This table holds the formation energy, volume per atom and density for 13 crystals of space group C2/m. None of it is measured: the numbers were computed with PET-MAD-S 1.6+D3(BJ), using UPET.

```
crystal,formation energy (eV/atom),volume per atom (Å³),density (g/cm³)
Ti3Br4Cl2F6,-2.6173,23.8,3.02
YSc4N5,-2.2256,11.8,4.76
SnSeS,-0.5113,24.6,5.16
Sc2Al2InN5,-1.4510,10.2,5.34
Sc3InN4,-1.7219,11.5,5.51
ScGaN2,-1.2557,10.3,5.75
Y2Sc2InN5,-1.7250,12.8,5.86
ThTe2I2,-1.3587,41.3,5.95
Bi2Sb4Te3Se6,-0.2606,29.4,6.63
MoTeSe,-0.5186,23.1,7.23
Bi6Te3Se4S2,-0.3664,30.1,7.41
Al4RuOs,-0.6899,13.6,8.12
W2TeSe3,-0.4762,21.9,9.24
```

No crystal in the table has a density above that of W2TeSe3 (9.24 g/cm³) or below that of Ti3Br4Cl2F6 (3.02 g/cm³). Where the density is higher, the formation energy is usually higher too. For Y2Sc2InN5 and SnSeS the rule breaks down. The density is 5.86 g/cm³ for Y2Sc2InN5 and 5.16 g/cm³ for SnSeS, while the formation energy is -1.7250 eV/atom for Y2Sc2InN5 and -0.5113 eV/atom for SnSeS, so the formation energy of Y2Sc2InN5 is lower. Another case is Al4RuOs against Bi2Sb4Te3Se6. With 8.12 g/cm³, Al4RuOs has a higher density than Bi2Sb4Te3Se6 with 6.63 g/cm³, and still the formation energy of Al4RuOs, -0.6899 eV/atom, is lower than that of Bi2Sb4Te3Se6, -0.2606 eV/atom.